Crystals of space group P3m1, mean nearest-neighbour distance, Fermi velocity and density

For each of 10 crystals of space group P3m1, the table gives mean nearest-neighbour distance, Fermi velocity and density. These are PBE results obtained with Quantum ESPRESSO.

```
crystal,mean nearest-neighbour distance (Å),mean Fermi velocity (×10⁵ m/s),density (g/cm³)
InNiAuSn,2.65,7.3,10.07
PdPtSbI,2.80,5.2,9.90
TaCrN2,1.93,3.7,9.19
NbCrCN,2.10,2.6,7.28
NiHgAsBr,2.40,5.6,7.18
InSn,3.34,9.2,6.95
ZnCoO2,1.98,1.0,5.38
LiGaTeO,2.38,6.2,4.96
Si2GeC,2.07,4.9,3.78
Si3C,2.05,4.9,2.68
```

Of the crystals listed, InSn has the highest Fermi velocity and ZnCoO2 the lowest. The table shows a tendency toward a higher Fermi velocity in crystals with a larger mean nearest-neighbour distance. Against the tendency: mean nearest-neighbour distance 2.80 Å for PdPtSbI and 2.38 Å for LiGaTeO, Fermi velocity 5.2 ×10⁵ m/s and 6.2 ×10⁵ m/s. The Fermi velocity of PdPtSbI is thus lower despite its larger mean nearest-neighbour distance.